The table lists 14 sheets that contain bismuth with their ionisation energy and layer spacing. All values were calculated with PBE+D3(BJ) in VASP.

\begin{tabular}{lrrr}
\hline
crystal & form & ionisation energy (eV) & layer spacing (Å) \\
\hline
BiClO & 3 layers & 7.478 & 7.40 \\
BiSbBr6 & 2 layers & 6.711 & 6.41 \\
YBiI6 & 2 layers & 6.438 & 6.90 \\
BiI3 & 2 layers & 6.375 & 6.92 \\
BiSbI6 & 2 layers & 6.104 & 6.94 \\
Bi2TeSe2 & parallel, Se over Se & 5.649 & 10.82 \\
BiSbTeSe2 & parallel, Se over Te & 5.293 & 9.64 \\
Bi2Te3 & parallel, Te over Bi & 5.018 & 10.53 \\
BiSbTe2Se & 2 layers & 4.908 & 9.91 \\
Bi2Sb2Te5Se & 2 layers & 4.868 & 10.03 \\
BiSbTe3 & turned 180°, Te over Sb & 4.808 & 10.28 \\
BiSb3Te3Se3 & 2 layers & 4.779 & 9.78 \\
MnBi2Te4 & 2 layers & 4.561 & 13.49 \\
MnBiSbTe4 & 2 layers & 4.383 & 13.38 \\
\hline
\end{tabular}

An inverse trend is visible. Crystals with a higher ionisation energy mostly show a smaller layer spacing. Not every pair follows this. Bi2TeSe2 has an ionisation energy of 5.649 eV, and BiSb3Te3Se3 one of 4.779 eV. The layer spacing of Bi2TeSe2 is larger, however, at 10.82 Å compared with 9.78 Å. We may divide the table into two groups. The 9 crystals that contain tellurium have a mean ionisation energy of 4.919 eV. The others have one of 6.621 eV. Among these crystals, the ionisation energy of BiClO is highest, namely 7.478 eV. That of MnBiSbTe4 is lowest, namely 4.383 eV.